## Work function, mean nearest-neighbour distance, density of states near the Fermi level and surface energy across films with (110) faces

Below are 9 films with (110) faces with their work function, mean nearest-neighbour distance, density of states near the Fermi level and surface energy, each calculated with PBE using VASP 6.6.1.

```
crystal       crystal structure    film  work function (eV)  mean nearest-neighbour distance (Å)  DOS within 0.2 eV of the Fermi level (states/eV per atom)  surface energy (J/m²)
La2ZnAu(110)             P4/mmm   5.4 Å               2.796                                3.049                                                      1.438                    0.8
Au(110)                     bcc   7.0 Å               5.247                                2.859                                                      0.319                    0.8
Nb(110)                     bcc  11.7 Å               4.537                                2.800                                                      1.438                    2.1
TiAl(110)                P4/mmm  12.0 Å               4.065                                2.796                                                      0.932                    1.6
Li2PtSb(110)              F-43m   6.7 Å               4.038                                2.627                                                      0.561                    0.7
RhRe(110)                P4/mmm   7.6 Å               4.802                                2.555                                                      0.919                    2.8
Fe(110)                     bcc   6.0 Å               4.839                                2.450                                                      1.065                    2.5
Co(110)                     fcc  10.0 Å               4.372                                2.403                                                      1.159                    2.4
LaB6(110)                 Pm-3m   8.8 Å               4.919                                1.871                                                      0.310                    2.8
```

Where the mean nearest-neighbour distance is larger, the surface energy is mostly lower. One exception: Nb(110) has a larger mean nearest-neighbour distance than Li2PtSb(110) (2.800 Å against 2.627 Å), while its surface energy is higher (2.1 J/m² against 0.7 J/m²).